This entry holds the band gap, effective electron mass and effective hole mass of 10 crystals that contain gallium, as calculated with AM05 in VASP. Structural relaxation was done beforehand with r2SCAN. The mean atomic mass is fixed by the formula and is not an output of the calculations.

| crystal | structure | band gap (eV) | electron mass (mₑ) | hole mass (mₑ) | mean atomic mass (u) |
|---|---|---|---|---|---|
| Ga5AsP3N | Imm2 | 0.51 | 0.08 | 0.159 | 53 |
| AlGa2In2P5 | R3m | 0.90 | 0.10 | 0.218 | 55 |
| Ga2CdS4 | spinel | 1.37 | 0.11 | 0.692 | 54 |
| GaInP2 | P3m1 | 0.64 | 0.09 | 0.195 | 62 |
| YSc4GaN6 | Cm | 0.36 | 0.24 | 0.635 | 35 |
| Ga2HgS4 | I-4 | 1.65 | 0.19 | 0.425 | 67 |
| Ga2O3 | R-3c | 2.78 | 0.23 | 1.363 | 37 |
| Al2GaB3N6 | P3m1 | 3.50 | 0.57 | 0.714 | 20 |
| Ga2HgSe4 | I-4 | 0.98 | 0.11 | 0.245 | 94 |
| AlGa2As2P | P3m1 | 1.06 | 0.07 | 0.150 | 58 |

Al2GaB3N6 has the largest effective electron mass here, at 0.57 mₑ, and AlGa2As2P the smallest, at 0.07 mₑ. Crystals with a larger effective electron mass tend to have a larger effective hole mass as well, though not in every case. The tendency does not hold for Ga2HgS4 and Ga2CdS4. Although Ga2HgS4 has the larger effective electron mass, 0.19 mₑ compared with 0.11 mₑ, its effective hole mass of 0.425 mₑ is smaller than the 0.692 mₑ of Ga2CdS4.

Band gaps calculated with AM05 are usually smaller than measured ones.